Calculated with revTPSS in VASP 6.6.1, the density of states near the Fermi level, density and volume per atom of 10 crystals with the cubic Laves structure are collected in the table below.

```json
[
  {"crystal": "CaAl2", "DOS within 0.2 eV of the Fermi level (states/eV per atom)": 0.46, "density (g/cm³)": 2.48, "volume per atom (Å³)": 21.02},
  {"crystal": "HfCo2", "DOS within 0.2 eV of the Fermi level (states/eV per atom)": 1.34, "density (g/cm³)": 12.71, "volume per atom (Å³)": 12.91},
  {"crystal": "TiCo2", "DOS within 0.2 eV of the Fermi level (states/eV per atom)": 1.34, "density (g/cm³)": 7.81, "volume per atom (Å³)": 11.75},
  {"crystal": "NbCo2", "DOS within 0.2 eV of the Fermi level (states/eV per atom)": 1.56, "density (g/cm³)": 9.44, "volume per atom (Å³)": 12.36},
  {"crystal": "Au2P", "DOS within 0.2 eV of the Fermi level (states/eV per atom)": 0.26, "density (g/cm³)": 12.73, "volume per atom (Å³)": 18.48},
  {"crystal": "CaPt2", "DOS within 0.2 eV of the Fermi level (states/eV per atom)": 0.71, "density (g/cm³)": 12.91, "volume per atom (Å³)": 18.44},
  {"crystal": "CaPd2", "DOS within 0.2 eV of the Fermi level (states/eV per atom)": 0.57, "density (g/cm³)": 7.54, "volume per atom (Å³)": 18.56},
  {"crystal": "TaCo2", "DOS within 0.2 eV of the Fermi level (states/eV per atom)": 1.52, "density (g/cm³)": 13.52, "volume per atom (Å³)": 12.23},
  {"crystal": "ZrCo2", "DOS within 0.2 eV of the Fermi level (states/eV per atom)": 1.23, "density (g/cm³)": 8.78, "volume per atom (Å³)": 13.18},
  {"crystal": "BaAl2", "DOS within 0.2 eV of the Fermi level (states/eV per atom)": 0.56, "density (g/cm³)": 4.26, "volume per atom (Å³)": 24.86}
]
```

Of all entries, NbCo2 shows the highest density of states near the Fermi level and Au2P the lowest, with 1.56 states/eV per atom and 0.26 states/eV per atom respectively. Crystals with a larger volume per atom mostly have a lower density of states near the Fermi level. An exception is NbCo2 against TiCo2: NbCo2 has the larger volume per atom of the two (12.36 Å³ against 11.75 Å³), yet its density of states near the Fermi level of 1.56 states/eV per atom is higher than that of TiCo2 (1.34 states/eV per atom). A further case runs counter to this pattern. Of the two, BaAl2 has the larger volume per atom (24.86 Å³, against 18.48 Å³ for Au2P), and still its density of states near the Fermi level is higher, with 0.56 states/eV per atom compared with 0.26 states/eV per atom. For TiCo2 1.34 states/eV per atom, ZrCo2 1.23 states/eV per atom, HfCo2 1.34 states/eV per atom, which differ only in one element taken further down its group, the density of states near the Fermi level shows no steady trend.